A survey of density of states near the Fermi level and work function in films that contain platinum

Below, 6 films that contain platinum are compared by their density of states near the Fermi level and work function, each calculated with revPBE as implemented in GPAW. The structures used here come from a prior relaxation with PBE.

| crystal | crystal structure | film | DOS within 0.2 eV of the Fermi level (states/eV per atom) | work function (eV) |
|---|---|---|---|---|
| HgPtPb4(100) | I422 | 15.1 Å | 0.537 | 3.61 |
| VPt2(010) | Immm | 5.7 Å | 1.466 | 4.52 |
| CoPtSeO(11-20) | R3m | 7.9 Å | 0.594 | 4.69 |
| TiCo2Pt(110) | – | 8 Å, Pt at the surface | 1.100 | 4.74 |
| PdPtSi2(010) | Pmc2_1 | 12.2 Å | 0.442 | 4.70 |
| ZnPt(110) | P4/mmm | 14.2 Å | 0.287 | 4.53 |

The largest work function in the table belongs to TiCo2Pt(110) (4.74 eV), and the smallest to HgPtPb4(100) (3.61 eV). No obvious connection between the work function and the density of states near the Fermi level emerges from these values. Compare VPt2(010) (work function 4.52 eV, density of states near the Fermi level 1.466 states/eV per atom) with ZnPt(110) (work function 4.53 eV, density of states near the Fermi level 0.287 states/eV per atom): nearly equal in work function, yet clearly apart in density of states near the Fermi level.